Crystals that contain chlorine: calculated volume per atom and density

Using VASP with PBE0, I obtained volume per atom and density for 7 crystals that contain chlorine. These are listed in the table. Unlike the other values, the mean atomic mass follows from the formula alone.

| crystal | structure | volume per atom (Å³) | mean atomic mass (u) | density (g/cm³) |
|---|---|---|---|---|
| KCl | zinc blende | 43.14 | 37.27 | 1.4 |
| AlCl | rock salt | 28.79 | 31.22 | 1.8 |
| KCl | rock salt | 31.77 | 37.27 | 1.9 |
| LiCl | rock salt | 16.60 | 21.20 | 2.1 |
| NaCl | rock salt | 22.50 | 29.22 | 2.2 |
| NaCl | I4/mmm | 22.48 | 29.22 | 2.2 |
| SrCl2 | fluorite | 28.53 | 52.84 | 3.1 |

The largest volume per atom in the table belongs to KCl (zinc blende) (43.14 Å³), the smallest to LiCl (16.60 Å³). As a rule, the mean atomic mass is higher where the volume per atom is larger, though not in every case. KCl (zinc blende) and SrCl2 are an exception. KCl (zinc blende) has the larger volume per atom (43.14 Å³ against 28.53 Å³). Yet its mean atomic mass is lower, at 37.27 u against 52.84 u.